Point defects in crystals that contain oxygen: change in volume per atom and maximum gap near the Fermi level

This brief collects calculated values of change in volume per atom and maximum gap near the Fermi level for 15 point defects in crystals that contain oxygen. All calculations were done with PBE in VASP.

```
crystal     crystal structure                                             defect  change in volume (%)  max. gap near the Fermi level (eV)
Cu2O                    Pn-3m                                              25% F                  -2.9                               0.665
In2O3                    R-3c                         Si-doped, cell of 30 atoms                  -2.6                               0.799
LuY2ScO6                 P3m1                         Mg-doped, cell of 40 atoms                  -0.2                               3.819
MgZnO2                   P3m1  5.56% N, +0.8% biaxial strain in the (0001) plane                  -0.1                               1.058
Zn2Al3GaO8               R-3m                         Mg-doped, cell of 28 atoms                  -0.1                               3.570
MgZn3O4                  Pmm2                          N-doped, cell of 32 atoms                   0.3                               0.724
HfSiO4               I4_1/amd                         Sc-doped, cell of 36 atoms                   0.4                               5.119
Mg3ZnO4                  R-3m                                           16.7% Al                   0.5                               2.363
MgZn2O3                  P3m1                         Ga-doped, cell of 36 atoms                   0.6                               1.008
BaSrTi2O6                  Cm                                            16.7% N                   1.2                               0.967
Au2O3                    Fdd2                                            16.7% N                   1.5                               0.959
Na3CuO2                  R-3c                         Pt-doped, cell of 24 atoms                   2.9                               1.234
LiAlO2               P4_12_12                         Mg-doped, cell of 32 atoms                   2.9                               4.176
Ag4SO                   P-43m                          F-doped, cell of 24 atoms                   3.2                               0.303
Si2GeO6                    C2                                            16.7% H                  16.0                               3.588
```

Of all entries, Cu2O with 25% F shows the smallest change in volume per atom, -2.9 %, while Si2GeO6 with 16.7% H shows the largest, 16.0 %. There is no clear connection between the change in volume per atom and the maximum gap near the Fermi level of these crystals.